Crystals that contain tungsten: calculated density, bulk modulus, volume per atom and shear modulus

The density, bulk modulus, volume per atom and shear modulus of 13 crystals that contain tungsten were calculated with PET-MAD-S 1.6 in UPET, and the results are collected in the following table.

| crystal | structure | density (g/cm³) | bulk modulus (GPa) | volume per atom (Å³) | shear modulus (GPa) |
|---|---|---|---|---|---|
| CaWSe4 | I4_1/a | 5.4 | 38.0 | 27.5 | 14 |
| HfW2SnSe8 | C2/m | 7.3 | 34.6 | 24.6 | 22 |
| TaWMo2N4 | P3m1 | 10.4 | 255.5 | 12.2 | 61 |
| Hf2WMoSi4 | Pmm2 | 9.6 | 163.0 | 16.3 | 76 |
| W2MoS3O6 | Cmmm | 5.0 | 124.6 | 18.1 | 77 |
| TaVW2 | Pmmm | 15.7 | 197.5 | 15.8 | 81 |
| HfTi2WSi4 | Pm | 7.9 | 163.7 | 15.0 | 96 |
| TaW3 | Cmmm | 18.5 | 209.6 | 16.4 | 102 |
| Ta3WC2 | P-3m1 | 15.5 | 265.5 | 13.4 | 128 |
| TaWSiC | P3m1 | 12.9 | 233.2 | 13.1 | 143 |
| WSiGe | Cmme | 11.1 | 188.5 | 14.2 | 154 |
| NbWSi4 | C2/m | 7.7 | 175.0 | 13.9 | 159 |
| WMoN2 | C2/m | 12.8 | 324.1 | 10.0 | 177 |

The shear modulus ranges from 14 GPa for CaWSe4 up to 177 GPa for WMoN2. There is a general tendency for the shear modulus to be lower in crystals whose volume per atom is larger, even if not every pair follows it. One exception is TaW3 compared with TaWMo2N4. Its volume per atom of 16.4 Å³ exceeds the 12.2 Å³ of TaWMo2N4, while its shear modulus of 102 GPa is higher than the 61 GPa of TaWMo2N4. If we split the table, the 3 crystals that contain hafnium come to a mean shear modulus of 65 GPa, and the remaining ones to 110 GPa.